Computed band gap, mean nearest-neighbour distance and Young's modulus of crystals that contain silicon

The table lists the band gap, mean nearest-neighbour distance and Young's modulus of 11 crystals that contain silicon, calculated with r2SCAN+D3(BJ)-ATM in the unnamed code.

```
crystal     structure  band gap (eV)  mean nearest-neighbour distance (Å)  Young's modulus (GPa)
SiO2           rutile           6.60                                 1.76                  553.4
NbSiO4           Cmmm           0.00                                 1.82                  430.4
HfSiO4           Cmmm           2.43                                 1.84                  367.8
SnSiO4           Cmmm           3.08                                 1.83                  360.9
ZrSiO4           Cmmm           1.96                                 1.84                  343.5
ZrSiO4        P-42_1m           3.25                                 1.83                  285.5
HfSiGeSnO8       Imm2           2.85                                 1.86                  283.7
MgZn2Si3N6       P31m           1.56                                 1.77                  254.6
SiSn         wurtzite           0.46                                 2.59                  104.4
SiSn        rock salt           0.00                                 2.80                   75.9
SiSn        NiAs type           0.00                                 2.81                   74.5
```

In most cases, the crystal with the higher Young's modulus has the smaller mean nearest-neighbour distance. HfSiO4 and MgZn2Si3N6 go against this. HfSiO4 has the higher Young's modulus (367.8 GPa against 254.6 GPa), yet its mean nearest-neighbour distance is larger: 1.84 Å against 1.77 Å. Mean Young's modulus: 375.0 GPa for the 7 crystals that contain oxygen, 127.3 GPa for the rest. Young's modulus: maximum 553.4 GPa (SiO2), minimum 74.5 GPa (SiSn (NiAs type)).